# Calculated Poisson's ratio and mean nearest-neighbour distance for a set of crystals that contain copper

Tabulated are calculated Poisson's ratio and mean nearest-neighbour distance (PBEsol, VASP 6.6.1) for 9 crystals that contain copper.

```
crystal     structure  Poisson's ratio  mean nearest-neighbour distance (Å)
AlCuAgPd        F-43m            0.403                                2.634
Cu3Ru      Cu3Au type            0.376                                2.571
CuIr        CsCl type            0.396                                2.547
Cu2Ir       CdI2 type            0.318                                2.543
InCuSe2          P3m1            0.359                                2.450
RbCu4S3        P4/mmm            0.306                                2.435
Ba2CuBrO2        R-3m            0.355                                2.324
MgCu3O4         Pm-3m            0.352                                2.091
Ba2CuAgO3          Cm            0.342                                2.046
```

The mean nearest-neighbour distance is largest for AlCuAgPd, at 2.634 Å, and smallest for Ba2CuAgO3, at 2.046 Å. Poisson's ratio and mean nearest-neighbour distance tend to increase together across the table. Ba2CuBrO2 and Cu2Ir run against this trend. The Poisson's ratio of Ba2CuBrO2 is higher (0.355 against 0.318), but its mean nearest-neighbour distance is smaller (2.324 Å against 2.543 Å).